# Table of mean nearest-neighbour distance and maximum atomic spin moment for crystals that contain rhodium

Using GPAW and LDA, we calculated the mean nearest-neighbour distance and maximum atomic spin moment of 8 crystals that contain rhodium, and the table that follows lists them for each crystal.

\begin{tabular}{lrr}
\hline
crystal & mean nearest-neighbour distance (Å) & max. spin moment of an atom (μB) \\
\hline
CoRh (R-3m) & 2.535 & 1.368 \\
NiRh2 (P-3m1) & 2.526 & 0.199 \\
BaRh2 (cubic Laves) & 2.894 & 0.000 \\
CoRh (Cmmm) & 2.495 & 1.720 \\
CoRh (Fd-3m) & 2.567 & 1.695 \\
CrRh3 (Cu3Au type) & 2.626 & 1.353 \\
FeRh (Cmmm) & 2.506 & 2.571 \\
MnCoRhGe (F-43m) & 2.512 & 3.148 \\
\hline
\end{tabular}

- As for the maximum atomic spin moment, the two ends of the range are marked by MnCoRhGe with 3.148 μB and by BaRh2 with 0.000 μB.
- If you plot the maximum atomic spin moment against the mean nearest-neighbour distance, most points follow a falling trend, so a larger mean nearest-neighbour distance usually means a smaller maximum atomic spin moment.
- Not every pair follows the trend. Compare CoRh (Fd-3m) and NiRh2: the mean nearest-neighbour distance is 2.567 Å for CoRh (Fd-3m) and 2.526 Å for NiRh2, while the maximum atomic spin moment is 1.695 μB and 0.199 μB, so here the maximum atomic spin moment is larger for the crystal whose mean nearest-neighbour distance is larger.
- A further exception is MnCoRhGe. Its mean nearest-neighbour distance of 2.512 Å is larger than that of CoRh (Cmmm), which has 2.495 Å, but its maximum atomic spin moment is larger, at 3.148 μB compared with 1.720 μB.
- With mean nearest-neighbour distances of 2.526 Å and 2.512 Å, NiRh2 and MnCoRhGe are practically alike in this respect, but their maximum atomic spin moments of 0.199 μB and 3.148 μB are clearly apart.
- For the 4 crystals in the table that contain cobalt, the maximum atomic spin moment averages 1.983 μB. The other crystals have a mean maximum atomic spin moment of 1.031 μB.